### Calculated formation energies of crystals that contain selenium

For 13 crystals that contain selenium, the formation energies given below were calculated with RPA@r2SCAN using VASP 6.6.1. Structural relaxation preceded the calculations and was done with r2SCAN. The mean atomic mass follows directly from the composition and is not a result of the calculations.

| crystal | formation energy (eV/atom) | mean atomic mass (u) |
|---|---|---|
| Mg2SeS (P3m1) | -1.646 | 40 |
| Mg2SeS (R-3m) | -1.663 | 40 |
| MgSe (zinc blende) | -1.517 | 52 |
| AlSe (rock salt) | -0.541 | 53 |
| ZnSe (zinc blende) | -0.903 | 72 |
| GaSe (P6_3/mmc) | -0.280 | 74 |
| CaInAsSe (R3m) | -1.007 | 77 |
| ZnInAsSe (R3m) | -0.556 | 84 |
| Hg2SeS (P-4m2) | -0.208 | 128 |
| HgSe (rock salt) | -0.083 | 140 |
| HgSe (P6_3/mmc) | -0.092 | 140 |
| PbSe (CsCl type) | -0.410 | 143 |
| Pt2TeSe (P4/mmm) | -0.044 | 149 |

Among these crystals the formation energy is highest for Pt2TeSe (-0.044 eV/atom) and lowest for Mg2SeS (R-3m) (-1.663 eV/atom). The mean atomic mass broadly follows the formation energy: crystals whose formation energy is higher mostly have a higher mean atomic mass. AlSe departs from this: its formation energy is higher than that of CaInAsSe (-0.541 eV/atom against -1.007 eV/atom), yet its mean atomic mass is lower (53 u against 77 u). GaSe and ZnInAsSe also depart from the tendency: GaSe has the higher formation energy (-0.280 eV/atom against -0.556 eV/atom), yet its mean atomic mass is lower (74 u against 84 u). The mean formation energy is -1.609 eV/atom for the 3 crystals that contain magnesium and -0.412 eV/atom for the remainder.